### Shear modulus and transverse speed of sound for crystals of three elements

The data set covers 12 crystals of three elements. For each crystal it gives shear modulus and transverse speed of sound, calculated with SevenNet-l3i5 using SevenNet.

| crystal | shear modulus (GPa) | transverse speed of sound (km/s) |
|---|---|---|
| TiSi4C5 (R3m) | 64.88 | 4.4 |
| Li8GeO6 (R-3) | 57.03 | 4.4 |
| CrMoN2 (Cc) | 149.35 | 4.3 |
| ZrTaN2 (P-6) | 104.42 | 3.2 |
| Mo3AsP2 (R32) | 68.69 | 3.0 |
| CsNbO3 (P4mm) | 29.65 | 2.5 |
| GeSb2O6 (R3) | 29.37 | 2.3 |
| Nb6InSn (Pm-3) | 42.43 | 2.2 |
| TiTaAl2 (Pmmm) | 30.91 | 2.1 |
| MnZn2Cu (P4/mmm) | 32.36 | 2.0 |
| Zr2TeN (Pmm2) | 29.38 | 2.0 |
| MnCu3O4 (Fmmm) | 21.78 | 2.0 |

The shear moduli mostly follow the transverse speeds of sound. A crystal with a higher transverse speed of sound usually has a higher shear modulus. Compare GeSb2O6 with MnZn2Cu. The transverse speed of sound of GeSb2O6, 2.3 km/s, is higher than the 2.0 km/s of MnZn2Cu. The shear modulus of GeSb2O6, 29.37 GPa, is lower than the 32.36 GPa of MnZn2Cu. This goes against the tendency.